For 15 crystals of four elements, we calculated the band gaps with B3PW91, using VASP. The results are collected in the table that follows. The crystal structures used here had been relaxed beforehand with a different method, HSE06. Only the mean atomic mass does not come from the calculations, since it is determined by the formula.

| crystal | band gap (eV) | mean atomic mass (u) |
|---|---|---|
| Y3Si5N9O (Pbcm) | 4.200 | 30.51 |
| AlGaAg2O4 (R-3m) | 2.759 | 47.06 |
| MgVSbO6 (Cm) | 3.767 | 32.56 |
| Zr2HfTiO8 (Cmm2) | 4.550 | 44.73 |
| BaTiAl2O6 (R32) | 3.290 | 33.52 |
| CdCu2SiTe4 (Aem2) | 1.569 | 97.25 |
| BaHfAl2O6 (R32) | 5.010 | 46.58 |
| CdCu2SiTe4 (I-4) | 1.733 | 97.25 |
| MgCu2GeSe4 (I-4) | 1.677 | 67.49 |
| MgVPO6 (Cm) | 4.160 | 22.47 |
| TaNbGa2O8 (P2) | 5.176 | 45.11 |
| MgNbVO6 (Cm) | 4.440 | 29.35 |
| Ba2LaRuO6 (P-1) | 2.372 | 61.06 |
| Zr2TiGeO8 (Cmm2) | 4.116 | 35.91 |
| ZnCu2GeSe4 (I-4) | 1.421 | 72.62 |

As a rule of thumb, the mean atomic mass runs against the band gap here. A crystal whose band gap is larger mostly has a mean atomic mass that is lower. Compare BaHfAl2O6 and MgVSbO6: the band gap is larger for BaHfAl2O6 (5.010 eV, against 3.767 eV), while the mean atomic mass is higher (46.58 u, against 32.56 u). Of the crystals in the table, 4 contain copper. Their mean band gap is 1.600 eV, against 3.985 eV for the others.

It is worth keeping in mind that such calculations cannot tell whether every one of these crystals can be produced. Some of them are known only from theory.